## Table of crystals of space group R-3 with their elastic constant C11, mean nearest-neighbour distance, elastic constant C12 and band gap

For 12 crystals of space group R-3, the table gives elastic constant C11, mean nearest-neighbour distance, elastic constant C12 and band gap. Everything in it was computed with PBEsol in the unnamed plane-wave code.

\begin{tabular}{lrrrr}
\hline
crystal & C11 (GPa) & mean nearest-neighbour distance (Å) & C12 (GPa) & band gap (eV) \\
\hline
GaInF6 & 56.95 & 1.92 & -14 & 4.490 \\
Sn & 67.67 & 2.85 & 31 & 0.000 \\
MnNiF6 & 76.93 & 1.84 & -12 & 0.911 \\
MgTiSe3 & 102.58 & 2.56 & 44 & 0.243 \\
Ge & 131.03 & 2.48 & 39 & 0.000 \\
InCuC2O6 & 174.97 & 1.47 & 98 & 0.315 \\
Si & 178.06 & 2.36 & 48 & 0.000 \\
MnCoC2O6 & 222.19 & 1.46 & 107 & 0.000 \\
GaCuC2O6 & 231.91 & 1.45 & 98 & 0.664 \\
AlGa8Ni6 & 237.96 & 2.41 & 93 & 0.000 \\
MnNiC2O6 & 253.28 & 1.45 & 102 & 0.938 \\
AlCuC2O6 & 261.98 & 1.45 & 90 & 1.399 \\
\hline
\end{tabular}

Of all the crystals listed, MnCoC2O6 has the highest elastic constant C12 and GaInF6 the lowest elastic constant C12: 107 GPa and −14 GPa, respectively. As a rule, a higher elastic constant C11 goes along with a higher elastic constant C12 in this table, though it doesn't hold for every pair.

AlCuC2O6 and MnCoC2O6 go against it. The elastic constant C11 of AlCuC2O6 is higher than that of MnCoC2O6 (261.98 GPa and 222.19 GPa), but the elastic constant C12 of AlCuC2O6 is lower: 90 GPa compared with 107 GPa. Compare InCuC2O6 (elastic constant C11 174.97 GPa, elastic constant C12 98 GPa) with Si (elastic constant C11 178.06 GPa, elastic constant C12 48 GPa): close in the first, clearly apart in the second. The 5 crystals that contain oxygen have a mean elastic constant C12 of 99 GPa. The rest come to 33 GPa.